The table lists mean nearest-neighbour distance, shear modulus and elastic constant C44 for 11 crystals of two elements, calculated with SevenNet-l3i5+D3(BJ) in SevenNet.

```
crystal,structure,mean nearest-neighbour distance (Å),shear modulus (GPa),C44 (GPa)
Sn3N4,Fd-3m,2.1282,78,98.5
ZnO,P4_2/mnm,1.9572,28,28.3
Bi2S3,R-3m,2.7761,19,22.1
Bi2Te3,R-3m,3.1061,16,24.6
Bi2Se3,R-3m,2.9057,15,18.4
CdS,wurtzite,2.5401,13,10.8
CdSe,wurtzite,2.6524,12,10.2
CdTe,wurtzite,2.8270,10,9.4
RbN3,P4/mmm,1.6644,7,2.9
KN3,P4/mmm,1.6264,7,1.5
P2O3,Fd-3m,1.6691,4,5.7
```

Crystals with a higher elastic constant C44 mostly have a higher shear modulus as well. P2O3 and KN3 go against this: P2O3 has the higher elastic constant C44 (5.7 GPa against 1.5 GPa), yet its shear modulus is lower, 4 GPa against 7 GPa. Sn3N4 has the highest elastic constant C44 in the table, 98.5 GPa, and KN3 the lowest, 1.5 GPa.